For each of 7 crystals of space group R-3m that contain nitrogen, band gap and effective electron mass are given. These were obtained with PBEsol, run in FLEUR. A separate PBE relaxation preceded these calculations.

| crystal | band gap (eV) | electron mass (mₑ) |
|---|---|---|
| InAlN2 | 1.671 | 0.169 |
| Si5PbN8 | 0.863 | 0.284 |
| GaInN2 | 0.343 | 0.305 |
| Sr2NF | 1.362 | 0.311 |
| Sc2Ga2InN5 | 0.905 | 0.328 |
| Sc3GaN4 | 0.473 | 0.337 |
| ScInN2 | 1.805 | 0.693 |

The band gap and the effective electron mass vary independently of each other in this set, as far as can be seen. At 0.693 mₑ, the effective electron mass of ScInN2 is the largest in the table. The smallest is that of InAlN2, at 0.169 mₑ. The 3 crystals that contain scandium have a mean effective electron mass of 0.453 mₑ, the others a mean of 0.267 mₑ.